The electron affinity, ionisation energy and band gap of 6 films with (110) faces that contain oxygen are listed below. They were computed with GPAW, using RPBE. The crystal structures had been relaxed with PBE before these calculations.

| crystal | crystal structure | film | electron affinity (eV) | ionisation energy (eV) | band gap (eV) |
|---|---|---|---|---|---|
| MgO(110) | – | 10 Å, Mg at the surface | 2.37 | 4.48 | 2.113 |
| NaAgO(110) | half-Heusler | 8.1 Å | 3.15 | 3.31 | 0.155 |
| SiGeO4(110) | C222_1 | 15.2 Å | 3.61 | 7.85 | 4.240 |
| ZrTiO4(110) | Pmc2_1 | 10.8 Å | 4.16 | 7.14 | 2.983 |
| Mg5Zn2O7(110) | – | 10 Å, Zn at the surface | 4.27 | 5.47 | 1.196 |
| SiCO4(110) | C222_1 | 13.5 Å | 4.93 | 8.06 | 3.126 |

Crystals with a higher ionisation energy mostly have a larger electron affinity as well. There are exceptions. The tendency fails for SiGeO4(110) and Mg5Zn2O7(110). Of the two, SiGeO4(110) has the higher ionisation energy, with 7.85 eV against 5.47 eV. But the electron affinity of SiGeO4(110) is smaller: 3.61 eV against 4.27 eV. The electron affinity is largest for SiCO4(110), with 4.93 eV. It is smallest for MgO(110), with 2.37 eV.